The lattice parameter a and degree of spin polarisation near the Fermi level of crystals of space group Fm-3m that contain oxygen

Here I collect 11 crystals of space group Fm-3m that contain oxygen together with their lattice parameter a and degree of spin polarisation near the Fermi level. All values come from my own r2SCAN calculations in the unnamed plane-wave code.

```
crystal,a (Å),degree of spin polarisation (%)
Sr2MnMoO6,7.9272,9.1
K2TaRuO6,7.8785,51.8
KCa2OsO6,8.3901,91.0
NaCa2OsO6,7.9329,91.2
K2HfRuO6,7.9761,91.6
Ba2NaOsO6,8.2780,92.4
KBaTi2O6,7.9274,92.6
La2AlRuO6,7.7342,98.6
Sr2MgReO6,7.8840,99.4
Ba2TiRuO6,7.9939,100.0
Sr2CrMoO6,7.8169,100.0
```

Of the crystals in the table, KCa2OsO6 has the largest lattice parameter a (8.3901 Å) and La2AlRuO6 the smallest (7.7342 Å). In this set, the lattice parameter a and the degree of spin polarisation near the Fermi level appear to vary independently of each other. For K2TaRuO6 and Sr2MgReO6 the lattice parameter a is nearly the same, 7.8785 Å and 7.8840 Å, whereas the degree of spin polarisation near the Fermi level is clearly different, 51.8 % and 99.4 %. If I average the lattice parameter a over the 3 crystals that contain osmium, I get 8.2003 Å. For the rest the mean is 7.8923 Å.